**Computed distance to the site's neighbours and maximum atomic spin moment: point defects in crystals that contain cobalt**

We calculated the distance to the site's neighbours and maximum atomic spin moment for 12 point defects in crystals that contain cobalt and collected the results in the table below. The method was PBEsol, and the program was the unnamed code.

| crystal | crystal structure | defect | mean distance to neighbours (Å) | max. spin moment of an atom (μB) |
|---|---|---|---|---|
| Co4Pd3 | C2/m | 16.7% Cu | 2.6144 | 1.8 |
| CoNiPtRu | P4mm | 12.5% Cu | 2.6069 | 1.1 |
| TiAlCo2 | Heusler | Ni-doped, cell of 32 atoms | 2.5043 | 0.7 |
| Fe4CoNi2Pt | P4/mmm | B-doped, cell of 32 atoms | 2.5300 | 2.6 |
| TaCo6Mo | P-6m2 | Ni-doped, cell of 24 atoms | 2.5208 | 0.1 |
| Co | hcp | 6.25% Zn | 2.4864 | 1.6 |
| Al2Co3GeO8 | Imm2 | Ni-doped, cell of 28 atoms | 2.0151 | 2.2 |
| Fe7Co4Ni3 | P4/mmm | 7.14% Cu | 2.5890 | 2.7 |
| CoRu | P3m1 | 6.25% Fe | 2.5708 | 1.8 |
| EuCo9Si2 | I4_1/amd | Pt-doped, cell of 24 atoms | 2.6200 | 6.4 |
| CoSe | NiAs type | Sb-doped, cell of 36 atoms | 2.6567 | 0.8 |
| CoSi | CsCl type | Mn-doped, cell of 32 atoms | 2.4714 | 3.3 |

In this set of crystals, the distance to the site's neighbours told us little about the maximum atomic spin moment. We saw no clear pattern between them. Two crystals with nearly equal distance to the site's neighbours were CoNiPtRu with 12.5% Cu and Pt-doped EuCo9Si2 (2.6069 Å and 2.6200 Å). Even so, the maximum atomic spin moment of CoNiPtRu with 12.5% Cu was 1.1 μB and that of Pt-doped EuCo9Si2 was 6.4 μB. Of all the crystals, Sb-doped CoSe had the largest distance to the site's neighbours (2.6567 Å), while Ni-doped Al2Co3GeO8 had the smallest (2.0151 Å).